For 8 crystals of space group R-3, the band gap and maximum atomic spin moment given in the table were obtained from revTPSS calculations performed with VASP. The geometries were taken from earlier relaxations performed with r2SCAN. The mean atomic mass given in the table follows from the composition alone and does not depend on the calculations.

| crystal | band gap (eV) | max. spin moment of an atom (μB) | mean atomic mass (u) |
|---|---|---|---|
| TiMnO3 | 1.59 | 4.379 | 30 |
| CoPtF6 | 1.27 | 2.662 | 46 |
| CoPtCl6 | 1.02 | 2.465 | 58 |
| CoPtBr6 | 0.74 | 2.397 | 92 |
| TiCoO3 | 0.70 | 2.570 | 31 |
| CoSnO3 | 0.29 | 2.621 | 45 |
| AlRuBi2O6 | 0.00 | 0.721 | 64 |
| CoPtH6 | 0.00 | 0.910 | 33 |

Across the table, the band gap generally follows the maximum atomic spin moment: where the maximum atomic spin moment is larger, the band gap is usually larger too. Not all pairs follow the trend. For CoSnO3, the maximum atomic spin moment is larger than for CoPtCl6 (2.621 μB against 2.465 μB), while the band gap of CoSnO3 (0.29 eV) is smaller than that of CoPtCl6 (1.02 eV).

Although CoPtF6 and CoSnO3 have nearly the same maximum atomic spin moment (2.662 μB and 2.621 μB), their band gaps differ clearly, at 1.27 eV and 0.29 eV. Of all entries, TiMnO3 shows the largest maximum atomic spin moment, 4.379 μB, and AlRuBi2O6 the smallest, 0.721 μB. The series CoPtF6 2.662 μB, CoPtCl6 2.465 μB, CoPtBr6 2.397 μB shows a maximum atomic spin moment that decreases with every step down the group of the changing element.